Electron affinity, ionisation energy and minimum direct gap of films that contain tellurium

This table presents the electron affinity, ionisation energy and minimum direct gap of 9 films that contain tellurium. The values were computed with PBE+D3 using SIESTA. The atomic positions and cell shapes had been optimized beforehand with PBEsol.

| crystal | crystal structure | film | electron affinity (eV) | ionisation energy (eV) | minimum direct gap (eV) |
|---|---|---|---|---|---|
| ZnHgTeSe(11-20) | P3m1 | 4.3 Å | 3.3 | 5.64 | 2.36 |
| MgCdTeS(11-20) | P3m1 | 6.5 Å | 3.4 | 5.63 | 2.31 |
| Cd5Te4S(11-20) | R3m | 4.5 Å | 3.1 | 5.36 | 2.31 |
| Zn2TeSe(11-20) | R3m | 8.3 Å | 3.2 | 5.35 | 2.12 |
| Zn5Te4Se(100) | Imm2 | 6.4 Å | 3.3 | 5.19 | 2.07 |
| MgZn2Cd2Te5(010) | Imm2 | 8.9 Å | 3.3 | 5.24 | 1.96 |
| CdTe(10-10) | P3_121 | 5.2 Å | 3.8 | 5.21 | 1.47 |
| Hg5Te4S(100) | Imm2 | 9.1 Å | 4.0 | 5.06 | 1.03 |
| Hg2TeSe(11-20) | R3m | 9.0 Å | 4.1 | 5.01 | 0.94 |

As a rule, those crystals whose ionisation energy is higher also have a minimum direct gap that is larger. Not every pair follows the trend. MgZn2Cd2Te5(010), whose ionisation energy is higher than that of Zn5Te4Se(100) (5.24 eV versus 5.19 eV), has a minimum direct gap of 1.96 eV, which is smaller than the 2.07 eV found for Zn5Te4Se(100).